We calculated the formation energy, Young's modulus, density and bulk modulus of 12 crystals of space group I4/mmm with PBE, using the unnamed plane-wave code, and the results are collected in the following table. Relative to measurement, PBE generally overestimates volumes by a small amount and therefore underestimates densities.

| crystal | formation energy (eV/atom) | Young's modulus (GPa) | density (g/cm³) | bulk modulus (GPa) |
|---|---|---|---|---|
| MgIn3 | −0.0415 | 21 | 6.01 | 37.1 |
| Na4LiBr5 | −1.6286 | 30 | 3.15 | 20.1 |
| Y2AlIn5 | −0.4002 | 68 | 6.67 | 55.8 |
| SrCa2F6 | −3.9127 | 89 | 3.50 | 72.6 |
| BaO2 | −1.8829 | 89 | 5.52 | 67.5 |
| Zr2N2O | −2.1231 | 108 | 4.19 | 148.3 |
| Al2Co | −0.4149 | 166 | 4.84 | 142.3 |
| Y2ScBN4 | −0.6346 | 202 | 4.76 | 134.4 |
| Ba4Zr2SnPbO12 | −2.6028 | 205 | 6.81 | 134.2 |
| KLaZrSnO6 | −2.6460 | 210 | 5.71 | 151.3 |
| Be12Co | −0.0394 | 243 | 2.65 | 129.1 |
| Sr4TaNbAl2O12 | −2.9729 | 266 | 5.86 | 165.0 |

Among the crystals considered, Sr4TaNbAl2O12 has the highest bulk modulus (165.0 GPa) and Na4LiBr5 the lowest (20.1 GPa). The data suggest that the bulk modulus is generally higher in crystals whose Young's modulus is higher.

Not all crystals follow this pattern. The Young's modulus is higher for Be12Co (243 GPa) than for Zr2N2O (108 GPa), whereas the bulk modulus of Be12Co (129.1 GPa) is lower than that of Zr2N2O (148.3 GPa). Ba4Zr2SnPbO12 and Al2Co likewise do not follow the tendency. With 205 GPa, the Young's modulus of Ba4Zr2SnPbO12 is higher than the 166 GPa of Al2Co, but its bulk modulus (134.2 GPa) is lower than that of Al2Co (142.3 GPa). For the 3 crystals that contain zirconium, the mean bulk modulus amounts to 144.6 GPa. The remaining crystals average 91.5 GPa.